This covers 14 carbon-doped crystals. For each one the table gives substitution energy, distance to the site's neighbours and change in volume per atom, calculated with MACE-MPA-0 in MACE.

| crystal | crystal structure | defect | substitution energy (eV) | mean distance to neighbours (Å) | change in volume (%) |
|---|---|---|---|---|---|
| B2PN | R3m | C-doped, cell of 28 atoms | 0.1 | 1.645 | −4.24 |
| ZrHfTiN3 | Imm2 | C-doped, cell of 30 atoms | 1.3 | 2.219 | 0.24 |
| B4PN3 | Cm | C-doped, cell of 32 atoms | 1.8 | 1.643 | 1.16 |
| TaNbN2 | P-6 | C-doped, cell of 36 atoms | 1.9 | 2.147 | 0.35 |
| Zr2N | P4_2/mnm | C-doped, cell of 24 atoms | 1.9 | 2.297 | 0.63 |
| AlGaAsN | P3m1 | C-doped, cell of 36 atoms | 2.1 | 2.009 | −0.16 |
| NbN | WC type | C-doped, cell of 36 atoms | 2.2 | 2.240 | 0.32 |
| Ge3N4 | Fd-3m | C-doped, cell of 28 atoms | 2.2 | 1.960 | 0.80 |
| AlGa3PN3 | P3m1 | C-doped, cell of 32 atoms | 2.5 | 1.969 | −0.01 |
| GaN | Cmc2_1 | C-doped, +1.5% biaxial strain in the (11-20) plane, cell of 32 atoms | 2.6 | 1.972 | 0.27 |
| Ti4SN4O | Cm | C-doped, cell of 30 atoms | 2.8 | 1.945 | −0.48 |
| Mg4HfN4 | P-43m | C-doped, cell of 36 atoms | 3.2 | 2.173 | 0.81 |
| AlN | zinc blende | C-doped, cell of 54 atoms | 3.6 | 1.905 | 0.17 |
| ZnSe | wurtzite | C-doped, cell of 36 atoms | 5.0 | 2.049 | −2.41 |

C-doped ZnSe has the highest substitution energy, at 5.0 eV. C-doped B2PN has the lowest, at 0.1 eV. I looked for a relation between change in volume per atom and substitution energy. In this table there isn't a clear one. All defects here are neutral, and the energies refer to exchange of atoms with the pure elements.